We calculated the elastic constant C33, Poisson's ratio and elastic constant C13 of 19 crystals that contain sulfur with PBE+D3(BJ), using CP2K, and the results are collected in the table. The column for mean atomic mass is determined by the formula alone, not by the calculations.

<table>
<tr><th>crystal</th><th>structure</th><th>C33 (GPa)</th><th>Poisson's ratio</th><th>C13 (GPa)</th><th>mean atomic mass (u)</th></tr>
<tr><td>Cd3SeS2</td><td>I-4m2</td><td>65.94</td><td>0.377</td><td>50</td><td>80.1</td></tr>
<tr><td>CdHgS2</td><td>P-4m2</td><td>66.75</td><td>0.383</td><td>52</td><td>94.3</td></tr>
<tr><td>CdHgTeS</td><td>P-4m2</td><td>56.10</td><td>0.402</td><td>42</td><td>118.2</td></tr>
<tr><td>In2SeS</td><td>R3m</td><td>37.23</td><td>0.276</td><td>15</td><td>85.2</td></tr>
<tr><td>Zn3SeS2</td><td>I-4m2</td><td>95.98</td><td>0.313</td><td>59</td><td>56.5</td></tr>
<tr><td>Al2SeS</td><td>P-6m2</td><td>45.71</td><td>0.256</td><td>12</td><td>41.2</td></tr>
<tr><td>ZnHgS2</td><td>R3m</td><td>120.12</td><td>0.355</td><td>47</td><td>82.5</td></tr>
<tr><td>Cd4TeSe2S</td><td>P3m1</td><td>74.43</td><td>0.395</td><td>35</td><td>95.9</td></tr>
<tr><td>AlInS3</td><td>P6_3/mmc</td><td>163.91</td><td>0.328</td><td>47</td><td>47.6</td></tr>
<tr><td>Cd6SeS5</td><td>P-4m2</td><td>67.95</td><td>0.378</td><td>52</td><td>76.1</td></tr>
<tr><td>ZnS</td><td>wurtzite</td><td>147.08</td><td>0.314</td><td>45</td><td>48.7</td></tr>
<tr><td>AgAsS2</td><td>R-3m</td><td>103.21</td><td>0.343</td><td>65</td><td>61.7</td></tr>
<tr><td>GeSeS</td><td>P3m1</td><td>34.03</td><td>0.250</td><td>16</td><td>61.2</td></tr>
<tr><td>CdS</td><td>wurtzite</td><td>89.43</td><td>0.376</td><td>43</td><td>72.2</td></tr>
<tr><td>Bi2SO2</td><td>I4/mmm</td><td>146.22</td><td>0.384</td><td>43</td><td>96.4</td></tr>
<tr><td>Cd2HgSeS2</td><td>P3m1</td><td>82.35</td><td>0.377</td><td>38</td><td>94.8</td></tr>
<tr><td>K2BaS2</td><td>P-3m1</td><td>36.27</td><td>0.283</td><td>20</td><td>55.9</td></tr>
<tr><td>Sn2SeS3</td><td>P3m1</td><td>33.58</td><td>0.246</td><td>18</td><td>68.8</td></tr>
<tr><td>Li3SI</td><td>R3</td><td>56.45</td><td>0.300</td><td>21</td><td>36.0</td></tr>
</table>

There is a tendency here: where the mean atomic mass is higher, the Poisson's ratio is mostly higher as well. One exception is In2SeS compared with AgAsS2. Although the mean atomic mass of In2SeS is higher, at 85.2 u against 61.7 u, its Poisson's ratio of 0.276 is lower than the 0.343 of AgAsS2. Among the crystals, 7 contain cadmium. Their mean Poisson's ratio is 0.384, whereas that of the others is 0.304.